## Computed values of lattice parameter a and band gap for crystals of space group P-43n

For 7 crystals of space group P-43n, the lattice parameter a and band gap were calculated with r2SCAN, using VASP, and are given below. The mean atomic mass in the table was not a result of the calculations but followed from the formula.

```
crystal  mean atomic mass (u)   a (Å)  band gap (eV)
Au3SbO4                  97.1  6.2772          0.000
Ag3SbO4                  63.7  6.2700          0.000
Na3SbO4                  31.8  6.1941          2.987
Ag3AsO4                  57.8  6.1444          0.000
Ag3PO4                   52.3  6.0165          0.566
Ag3NO4                   50.2  5.8483          0.189
Li3SbO4                  25.8  5.5932          3.057
```

In most cases, a larger band gap went with a lower mean atomic mass. Ag3PO4 and Ag3NO4 went against this. With a band gap of 0.566 eV, Ag3PO4 exceeded Ag3NO4, at 0.189 eV, yet the mean atomic mass of Ag3PO4 was 52.3 u and thus higher than the 50.2 u of Ag3NO4.

A mean band gap of 0.189 eV was found for the 4 crystals that contain silver, compared with 2.015 eV for the remaining ones. The band gap showed no steady trend down the group in the series Ag3NO4 0.189 eV, Ag3PO4 0.566 eV, Ag3AsO4 0.000 eV, Ag3SbO4 0.000 eV.